# Calculated surface energy, electron affinity and band gap of films with (11-20) faces that contain phosphorus

The surface energy, electron affinity and band gap of the 11 films with (11-20) faces that contain phosphorus in the following table are calculated values, obtained with PBEsol as implemented in SIESTA 5.4.2.

| crystal | crystal structure | film | surface energy (J/m²) | electron affinity (eV) | band gap (eV) |
|---|---|---|---|---|---|
| In2SbP(11-20) | R3m | 6.7 Å | 0.5 | 4.44 | 0.325 |
| Al2Ga3P5(11-20) | R3m | 5.8 Å | 1.0 | 5.04 | 0.340 |
| Ga2PN(11-20) | P3m1 | 7.0 Å | 0.5 | 4.14 | 1.120 |
| In4As2PN(11-20) | R3m | 10.2 Å | 0.4 | 4.50 | 0.446 |
| AlGaSbP(11-20) | P3m1 | 8.2 Å | 0.5 | 3.75 | 1.210 |
| ZnCdPF(11-20) | P-6m2 | 6.1 Å | 0.5 | 4.28 | 1.017 |
| GaIn2P3(11-20) | P3m1 | 6.1 Å | 0.8 | 4.66 | 0.518 |
| In5As2P3(11-20) | R3m | 6.3 Å | 0.7 | 4.51 | 0.500 |
| GaIn4As4P(11-20) | R3m | 4.2 Å | 0.5 | 3.54 | 1.659 |
| RbBa2PCl2(11-20) | P-6m2 | 6.7 Å | 0.6 | 1.23 | 0.564 |
| GaInP2(11-20) | R3m | 4.0 Å | 0.6 | 3.62 | 1.852 |

At one end of the range stands Al2Ga3P5(11-20), whose electron affinity of 5.04 eV is the largest in the table, and at the other end RbBa2PCl2(11-20), with 1.23 eV. In general, a larger electron affinity goes along with a smaller band gap in this set. AlGaSbP(11-20) and RbBa2PCl2(11-20) go against this: AlGaSbP(11-20) has the larger electron affinity of the two (3.75 eV against 1.23 eV), yet its band gap is larger (1.210 eV against 0.564 eV). GaIn2P3(11-20) and In2SbP(11-20) likewise depart from the tendency, since GaIn2P3(11-20) has the larger electron affinity (4.66 eV versus 4.44 eV) while its band gap of 0.518 eV is larger than the 0.325 eV found for In2SbP(11-20).